**Degree of spin polarisation near the Fermi level, Fermi velocity and maximum atomic spin moment for a set of crystals of three elements**

The table below lists the degree of spin polarisation near the Fermi level, Fermi velocity and maximum atomic spin moment of 7 crystals of three elements, as calculated with LDA in FLEUR MaX-R8.1. The calculations start from structures that had already been relaxed at the PBE level.

| crystal | structure | degree of spin polarisation (%) | mean Fermi velocity (×10⁵ m/s) | max. spin moment of an atom (μB) |
|---|---|---|---|---|
| CoNiSi | half-Heusler | 58 | 2.04 | 0.896 |
| NbMn2Al | Heusler | 83 | 2.24 | 1.091 |
| CoPdPt | P3m1 | 63 | 3.55 | 1.977 |
| MnAl2Ni | P4/mmm | 29 | 4.04 | 2.063 |
| FeCo2Ni | P4mm | 50 | 3.09 | 2.501 |
| Fe2CoPd | P-6m2 | 64 | 2.27 | 2.632 |
| MnNi2Sb | Heusler | 8 | 4.23 | 3.436 |

In general, a higher Fermi velocity goes together with a lower degree of spin polarisation near the Fermi level in this set, although the relation is not strict. One departure from this pattern concerns Fe2CoPd and CoNiSi. The Fermi velocity of Fe2CoPd is higher (2.27 ×10⁵ m/s against 2.04 ×10⁵ m/s), while its degree of spin polarisation near the Fermi level is higher (64 % against 58 %).